## Calculated minimum direct gap and electron affinity for films with (001) faces

The numbers below are calculated, not measured. They give minimum direct gap and electron affinity for 14 films with (001) faces, from HSE06@PBE runs in GPAW 26.7.0. I didn't relax the structures with the method used here. They had been relaxed with PBE beforehand.

| crystal | crystal structure | film | minimum direct gap (eV) | electron affinity (eV) |
|---|---|---|---|---|
| SnSe2(001) | Fd-3m | 8.3 Å | 1.0 | 5.16 |
| MgTe(001) | – | 12 Å, Te at the surface | 1.7 | 4.08 |
| GeSnO4(001) | P2_1/c | 7.5 Å | 2.2 | 6.60 |
| AgBr(001) | rock salt | 5.8 Å | 3.4 | 4.16 |
| Ba2HfO4(001) | I4/mmm | 20.4 Å | 4.2 | 0.82 |
| HfNF(001) | P-1 | 15.9 Å | 3.3 | 2.92 |
| CaSe(001) | rock salt | 8.9 Å | 3.4 | 1.94 |
| TaNO(001) | P2_1/c | 5.1 Å | 3.1 | 4.06 |
| Ge(001) | P4_32_12 | 7.1 Å, H-capped | 2.1 | 3.46 |
| KI(001) | rock salt | 7.2 Å | 4.9 | 1.61 |
| MgZnO2(001) | I4_1/amd | 8.6 Å | 4.1 | 3.02 |
| AlPO4(001) | P2_1 | 4.5 Å | 7.4 | 2.29 |
| Na3HF2(001) | C2/m | 19.0 Å | 4.7 | 0.71 |
| BaWO4(001) | I4_1/a | 12.9 Å | 6.3 | 1.87 |

Crystals with a larger electron affinity mostly have a smaller minimum direct gap. It's a tendency, not a rule. AlPO4(001) and Ba2HfO4(001) go against this. AlPO4(001) has the larger electron affinity of the two (2.29 eV against 0.82 eV), but its minimum direct gap is larger: 7.4 eV against 4.2 eV. SnSe2(001) has the smallest minimum direct gap here, 1.0 eV. At the other end is AlPO4(001), with 7.4 eV.